### Films that contain potassium, mean nearest-neighbour distance and minimum direct gap

The data set covers 11 films that contain potassium. For each of them the table gives the mean nearest-neighbour distance and minimum direct gap, calculated with PBE in VASP 6.6.1.

```
crystal	crystal structure	film	mean nearest-neighbour distance (Å)	minimum direct gap (eV)
Rb2K3F5(001)	–	14 Å, Rb at the surface	2.71	4.81
K2PtBr6(111)	Fm-3m	6.1 Å	2.71	1.62
KBiS2(11-20)	R-3m	8.3 Å	2.74	2.10
KNaCl2(11-20)	R-3m	4.3 Å	2.75	4.56
KMgSb(100)	P4/nmm	19.4 Å	3.12	1.03
KNaTe(001)	Pnma	14.1 Å	3.21	1.80
K2BrCl(110)	P4/mmm	9.8 Å	3.22	4.57
K2S(111)	antifluorite	17.2 Å	3.23	2.17
KCl(110)	–	8 Å, K at the surface	3.29	4.12
KTlI2(110)	P4/mmm	9.2 Å	3.65	2.57
KI(110)	CsCl type	12.3 Å	3.70	3.04
```

I find the largest minimum direct gap for Rb2K3F5(001) (4.81 eV) and the smallest minimum direct gap for KMgSb(100) (1.03 eV). Knowing the minimum direct gap of a crystal in this table tells little about its mean nearest-neighbour distance.